## A table of mean nearest-neighbour distance, density and band gap for crystals of space group Cm that contain nitrogen

We calculated the mean nearest-neighbour distance, density and band gap of 10 crystals of space group Cm that contain nitrogen with PBE, using Quantum ESPRESSO, and collected the results in the table below.

| crystal | mean nearest-neighbour distance (Å) | density (g/cm³) | band gap (eV) |
|---|---|---|---|
| Ta5WN3 | 2.133 | 15.72 | 0.000 |
| AlGa5N6 | 1.946 | 5.49 | 2.083 |
| Al3Ga3As2N4 | 2.049 | 4.70 | 0.000 |
| HfSiN2O | 1.783 | 5.74 | 3.205 |
| Al6AsN5 | 1.952 | 3.43 | 0.000 |
| Al7InP4N4 | 2.055 | 3.21 | 0.357 |
| AlGa5P2N4 | 2.032 | 4.79 | 0.000 |
| B4PN3 | 1.626 | 3.28 | 0.797 |
| NaLi2C3N3O3 | 1.458 | 1.78 | 4.675 |
| Y2Sc3GaN6 | 2.225 | 5.20 | 0.472 |

Where the mean nearest-neighbour distance is larger, the band gap is usually smaller. Y2Sc3GaN6 and Al6AsN5 run the other way. The mean nearest-neighbour distance of Y2Sc3GaN6, at 2.225 Å, is larger than the 1.952 Å of Al6AsN5, yet the band gap of Y2Sc3GaN6 is larger, at 0.472 eV against 0.000 eV. AlGa5N6 and Al6AsN5 have nearly the same mean nearest-neighbour distance (1.946 Å and 1.952 Å) but clearly different band gap (2.083 eV and 0.000 eV).